# Crystals with the fluorite structure: calculated shortest interatomic distance and band gap

The table lists the shortest interatomic distance and band gap of 7 crystals with the fluorite structure, calculated with r2SCAN in the unnamed code.

```
crystal  shortest distance (Å)  band gap (eV)
TaGe2                     2.70            0.0
YbSi2                     2.79            0.0
TeO2                      2.31            1.0
SrF2                      2.51            7.6
ZrO2                      2.20            3.9
CeO2                      2.35            2.2
ZrS2                      2.71            0.1
```

On the whole, the shortest interatomic distance is smaller where the band gap is larger, although the tendency is not strict. One departure from this is found for SrF2 compared with TeO2. The band gap is larger for SrF2 (7.6 eV against 1.0 eV), but the shortest interatomic distance is larger (2.51 Å against 2.31 Å).